## On the mean nearest-neighbour distance and density of crystals of space group P4_32_12

Calculations with PET-MAD-S 1.6 in UPET provide the mean nearest-neighbour distance and density of the 7 crystals of space group P4_32_12 gathered in the table below. Unlike the other columns, the mean atomic mass requires no calculation of this kind, since it is fixed by the formula alone.

```
crystal,mean nearest-neighbour distance (Å),density (g/cm³),mean atomic mass (u)
Ba3Sn2,3.319,5.442,130
TeSe2,2.581,5.088,95
Ag2S,2.538,6.746,83
Ge,2.489,5.785,73
ZnP2,2.232,3.581,42
GeO2,1.745,3.939,35
SiO2,1.613,2.315,20
```

Here the mean nearest-neighbour distance and the mean atomic mass place the crystals in precisely the same sequence. Of the crystals listed, Ba3Sn2 has the largest mean nearest-neighbour distance, 3.319 Å, and SiO2 the smallest, at 1.613 Å.